Using CP2K with PBE+D3, band gaps were calculated for 9 crystals that contain silicon. The table gives the results. Before these calculations, all structures had been relaxed using PBE. Mean atomic mass follows from the chemical formula alone and is given for comparison.

| crystal | mean atomic mass (u) | band gap (eV) |
|---|---|---|
| Si7SnC8 (R3m) | 25.71 | 0.54 |
| Si3GeC4 (R3m) | 25.62 | 1.32 |
| Si3SnC4 (R3m) | 31.38 | 0.56 |
| Si4SnC5 (P3m1) | 29.11 | 0.76 |
| Si3GeO8 (C2) | 23.74 | 4.67 |
| SiO2 (P3_121) | 20.03 | 6.02 |
| Si5GeN8 (I-4) | 23.22 | 3.57 |
| ZnSiAsP (R3m) | 49.84 | 0.00 |
| SiO2 (fluorite) | 20.03 | 1.69 |

In general, the mean atomic mass falls as the band gap rises, with a few departures. Si3GeO8 and SiO2 (fluorite) go against this: Si3GeO8 has the larger band gap (4.67 eV against 1.69 eV), yet its mean atomic mass is higher, 23.74 u against 20.03 u. At 6.02 eV, the band gap of SiO2 (P3_121) is the largest in the set, while ZnSiAsP sits at the bottom with 0.00 eV.